Crystals of space group P4/mmm and their Fermi velocity, volume per atom and density of states near the Fermi level

We ran PBE+rVV10L calculations in VASP 6.6.1 on 7 crystals of space group P4/mmm, and what you see in the table are the resulting Fermi velocity, volume per atom and density of states near the Fermi level. The mean atomic mass is set by the formula alone, and the calculations don't enter into it.

| crystal | mean Fermi velocity (×10⁵ m/s) | volume per atom (Å³) | DOS within 0.2 eV of the Fermi level (states/eV per atom) | mean atomic mass (u) |
|---|---|---|---|---|
| GaCuO2 | 4.0 | 10.29 | 0.5 | 41.32 |
| TiNbCN | 7.0 | 10.56 | 0.4 | 41.70 |
| TaW2Mo | 7.7 | 16.39 | 0.4 | 161.15 |
| TiNbC2 | 6.1 | 10.80 | 0.3 | 41.20 |
| ZrNbC2 | 6.6 | 12.10 | 0.3 | 52.04 |
| HfNbC2 | 6.9 | 11.87 | 0.3 | 73.85 |
| NaInO | 5.5 | 17.11 | 0.2 | 51.27 |

The volume per atom spans from 10.29 Å³ for GaCuO2 up to 17.11 Å³ for NaInO. Now compare density of states near the Fermi level with volume per atom: crystals with a higher density of states near the Fermi level mostly have a smaller volume per atom.

If you compare TaW2Mo with TiNbC2, it goes against the trend. TaW2Mo has the higher density of states near the Fermi level (0.4 states/eV per atom against 0.3 states/eV per atom), and still its volume per atom (16.39 Å³) is larger than that of TiNbC2 (10.80 Å³). Take the 4 crystals that contain niobium. Their mean volume per atom is 11.33 Å³. For the remaining crystals it's 14.60 Å³. Take TiNbC2 10.80 Å³, ZrNbC2 12.10 Å³, HfNbC2 11.87 Å³. Only one element changes, down the group, and the volume per atom shows no steady rise or fall.